Here are 6 crystals of four elements with their densities of states near the Fermi level, calculated with PBE using FLEUR. For the geometries, I used structures relaxed with LDA. Keep in mind that the mean atomic mass comes from the formula, not from the calculations.

```
crystal     structure  DOS within 0.2 eV of the Fermi level (states/eV per atom)  mean atomic mass (u)
Mn3PdIrMo3         Pm                                                       1.16                    94
ZnCr6GeC2      P4/mmm                                                       0.98                    47
RbInCuN2        P-4m2                                                       0.92                    58
Fe2CoNiB4          Pm                                                       0.49                    34
Ti3V2CN4         R-3m                                                       0.48                    31
AlAuPbAs2        Pmmm                                                       0.34                   116
```

Between the density of states near the Fermi level and the mean atomic mass there is no clear connection in these results. Of all the crystals here, Mn3PdIrMo3 has the highest density of states near the Fermi level (1.16 states/eV per atom) and AlAuPbAs2 the lowest (0.34 states/eV per atom).